## Calculated lattice parameter c and elastic constant C13 of crystals of space group I-42m that contain selenium

None of the numbers below were measured. The lattice parameter c and elastic constant C13 of these 9 crystals of space group I-42m that contain selenium were calculated with r2SCAN in VASP 6.6.1.

| crystal | c (Å) | C13 (GPa) |
|---|---|---|
| Al4SeCN2 | 9.2149 | 113 |
| NbCu3Se4 | 11.1041 | 62 |
| TiCdCu2Se4 | 11.2074 | 57 |
| ZrCdCu2Se4 | 11.4475 | 55 |
| Mg2AlCuSe4 | 11.4825 | 50 |
| AlCd2AgSe4 | 11.5757 | 49 |
| GaAgHg2Se4 | 11.7205 | 47 |
| Mg2InAgSe4 | 11.7642 | 44 |
| Ca2InAgSe4 | 12.3738 | 37 |

Put the crystals in order of elastic constant C13, and their lattice parameters c appear in exactly the reverse order. Averaged over the 4 crystals that contain silver, the elastic constant C13 is 44 GPa. Averaged over all the others, it is 67 GPa.